We calculate the surface energy and minimum direct gap of 10 films that contain caesium with PBE, using Quantum ESPRESSO, and collect the values in the table below.

```
crystal          crystal structure    film  surface energy (J/m²)  minimum direct gap (eV)
Cs2PdC2(11-20)               P-3m1   5.7 Å                   0.14                    1.202
CsRbH2(11-20)                 R-3m   6.6 Å                   0.23                    1.986
CsPbBr3(100)                I4/mcm   8.3 Å                   0.09                    2.639
CsMgCl3(11-20)            P6_3/mmc  14.9 Å                   0.14                    4.702
Cs6IClO2(11-20)              P-6m2  16.2 Å                   0.06                    1.250
CsKF2(110)                  P4/mmm   8.8 Å                   0.09                    4.411
Cs2HgO2(110)                I4/mmm  12.8 Å                   0.10                    2.111
CsInI2(10-10)                P-3m1   9.0 Å                   0.07                    2.664
CsLiTeO4(100)                  I-4  15.1 Å                   0.23                    2.651
CsClO3(100)                 Pmn2_1   6.6 Å                   0.12                    5.348
```

CsClO3(100) has the largest minimum direct gap in the table, 5.348 eV, and Cs2PdC2(11-20) has the smallest, 1.202 eV. The table shows no clear relation between the surface energy and the minimum direct gap. Averaged over the 3 crystals that contain chlorine, the minimum direct gap is 3.767 eV, compared with 2.523 eV for the rest.